# Crystals of space group C222: lattice parameter a and shear modulus from calculation

We calculated the lattice parameter a and shear modulus of 17 crystals of space group C222 using PBE as implemented in the unnamed plane-wave code. The table below collects the values.

| crystal | a (Å) | shear modulus (GPa) |
|---|---|---|
| ZnNiSn8 | 6.461 | 15.3 |
| Cd6TeSeS4 | 6.092 | 16.0 |
| CoAuSn8 | 6.526 | 27.0 |
| In6AsP5 | 5.997 | 30.2 |
| AlGa4InAs6 | 5.814 | 37.1 |
| Zr3HfO8 | 5.697 | 41.7 |
| Zr3TiO8 | 5.610 | 42.2 |
| Zr3GeO8 | 5.574 | 45.8 |
| Ti3SnO8 | 5.427 | 48.2 |
| TiSn3O8 | 5.610 | 48.6 |
| ZrHfGe2O8 | 5.455 | 56.2 |
| ZrHfSi2O8 | 5.307 | 66.5 |
| W2MoSn6 | 5.250 | 68.4 |
| WMo2Sn6 | 5.253 | 70.0 |
| Zr2Ni2PtRuSi4 | 5.429 | 84.1 |
| Ta2NbGe6 | 5.003 | 106.6 |
| TaNb2Ge6 | 5.002 | 107.0 |

Where the lattice parameter a was larger, the shear modulus was usually lower. The tendency did not hold for ZrHfGe2O8 and Ti3SnO8. Although ZrHfGe2O8 had the larger lattice parameter a, 5.455 Å against 5.427 Å, its shear modulus was higher (56.2 GPa against 48.2 GPa). At one end of the range was CoAuSn8, with a lattice parameter a of 6.526 Å. At the other was TaNb2Ge6, with 5.002 Å. The 4 crystals that contain germanium had a mean lattice parameter a of 5.258 Å, the rest one of 5.729 Å.